Listed below are the change in volume per atom and maximum gap near the Fermi level of 7 point defects in crystals that contain aluminium, each of them calculated at the PBEsol level with VASP.

\begin{tabular}{lrrrr}
\hline
crystal & crystal structure & defect & change in volume (\%) & max. gap near the Fermi level (eV) \\
\hline
Sc2AlN3 & Immm & Ti-doped, cell of 30 atoms & -1.578 & 0.27 \\
AlInCdO4 & R3m & Sn-doped, cell of 28 atoms & 3.986 & 0.71 \\
AlGa2AsP2 & P3m1 & S-doped, cell of 24 atoms & 0.720 & 0.87 \\
AlIn4P5 & I-4 & Ge-doped, cell of 30 atoms & 0.822 & 0.90 \\
AlInAsP & Pmn2\_1 & 12.5\% Sn & 0.618 & 1.00 \\
Al3GaIn2N6 & Cm & Zn-doped, cell of 36 atoms & -1.473 & 1.72 \\
AlN & wurtzite & 5.56\% O & 0.881 & 3.62 \\
\hline
\end{tabular}

- Within this set, Sn-doped AlInCdO4 has the largest change in volume per atom, at 3.986 %, whereas Ti-doped Sc2AlN3 has the smallest change in volume per atom, at -1.578 %.
- In this table, the maximum gap near the Fermi level and the change in volume per atom do not appear to be related in any clear way.
- For the 3 crystals that contain nitrogen, the change in volume per atom averages -0.723 %, whereas for the remaining crystals it averages 1.536 %.